Volume per atom and density of crystals that contain aluminium

The volume per atom and density in this table were calculated for 8 crystals that contain aluminium with r2SCAN. The calculations were run in GPAW. The mean atomic mass follows from the formula, so it is not a calculated result.

| crystal | structure | volume per atom (Å³) | density (g/cm³) | mean atomic mass (u) |
|---|---|---|---|---|
| Al2CuAgTe4 | I-42m | 28.9 | 5.3 | 92.0 |
| Al2AgAuO4 | P-6m2 | 11.2 | 7.8 | 52.9 |
| Al3PN2 | Imm2 | 13.1 | 2.9 | 23.3 |
| Li2LaAl | Heusler | 21.5 | 3.5 | 44.9 |
| ScZrAl6 | Fm-3m | 17.1 | 3.6 | 37.3 |
| AlSb | rock salt | 23.5 | 5.3 | 74.4 |
| TiAlSi | Fdd2 | 15.2 | 3.7 | 34.3 |
| AlIn | P4/mmm | 21.2 | 5.6 | 70.9 |

The volume per atom is largest for Al2CuAgTe4 and smallest for Al2AgAuO4, with values of 28.9 Å³ and 11.2 Å³. As a rule, though with some exceptions, the crystals with the larger volumes per atom also have the higher mean atomic masses. Not every pair follows the pattern. For ScZrAl6 and Al2AgAuO4, the volumes per atom are 17.1 Å³ and 11.2 Å³, so ScZrAl6 has the larger volume per atom, yet the mean atomic masses are 37.3 u and 52.9 u, and the mean atomic mass of ScZrAl6 is the lower one.